# Calculated change in volume per atom and distance to the site's neighbours of point defects in crystals that contain titanium

Calculated values of change in volume per atom and distance to the site's neighbours follow for 9 point defects in crystals that contain titanium. Method: SevenNet-0. Program: SevenNet 0.13.0.

```
crystal     crystal structure                                        defect  change in volume (%)  mean distance to neighbours (Å)
Ti5NbRu6               I4/mmm                                        10% Hf                 1.371                            2.780
TiN                 rock salt                    Gd-doped, cell of 32 atoms                 3.223                            2.277
HfTi2N3                 P-3m1                     B-doped, cell of 24 atoms                 1.958                            2.226
Ti2NbN3                  Immm  25% W, −2% biaxial strain in the (010) plane                 2.391                            2.159
TiGeO4                   Cmmm                                      12.5% In                 2.438                            2.128
TiSiC2                 P6_3mc                    Hf-doped, cell of 32 atoms                 1.033                            2.121
MgZrTiO5                 Amm2                                         10% N                 1.214                            2.070
ZrTi2Pb3O9               P4mm                     F-doped, cell of 30 atoms                -2.114                            2.009
Y2Ti2O7                 Fd-3m                     N-doped, cell of 44 atoms                 0.445                            1.894
```

Crystals with a larger distance to the site's neighbours mostly have a larger change in volume per atom as well. Ti5NbRu6 with 10% Hf goes against this. Its distance to the site's neighbours is larger than that of TiGeO4 with 12.5% In (2.780 Å against 2.128 Å), yet its change in volume per atom is smaller (1.371 % against 2.438 %). Mean change in volume per atom: 2.524 % for the 3 crystals that contain nitrogen, 0.731 % for the rest.